What follows are the calculated maximum zone-centre phonon frequency without LO shift and effective hole mass of 19 crystals that contain tellurium. The method was PBE+D3(BJ), and the program was the unnamed code.

| crystal | structure | max. phonon at Γ, no LO shift (cm⁻¹) | hole mass (mₑ) |
|---|---|---|---|
| Al4TeSeS2 | P3m1 | 466.7 | 0.3 |
| Al8Te2Se3S3 | P3m1 | 464.2 | 0.3 |
| Al4Te2SeS | P3m1 | 455.5 | 0.4 |
| W2TeS3 | Pmn2_1 | 411.9 | 0.8 |
| W2Mo2TeSe7 | P3m1 | 346.4 | 1.2 |
| Mo4Te3Se5 | Pm | 330.7 | 1.3 |
| WMoTe2Se2 | P3m1 | 320.5 | 1.0 |
| Ga8Te2Se3S3 | P3m1 | 315.1 | 0.3 |
| Ga4TeSe3 | P3m1 | 296.0 | 0.2 |
| WTeSe | P-6m2 | 292.5 | 0.6 |
| Ga2TeSe | P3m1 | 288.1 | 0.2 |
| In3TeSeS | Cm | 281.2 | 0.2 |
| WTeSe | P6_3mc | 279.7 | 1.0 |
| In4TeSeS2 | Cm | 279.3 | 0.2 |
| La4Te3S3 | R3m | 242.5 | 1.8 |
| ScBiTe2Se | R3m | 236.3 | 0.2 |
| ZnPbTeSe | R3m | 216.5 | 0.5 |
| Sb2Te2S | R3m | 209.3 | 0.2 |
| HgPbTeSe | R3m | 141.8 | 0.6 |

There is no clear link between the maximum zone-centre phonon frequency without LO shift and the effective hole mass in these crystals.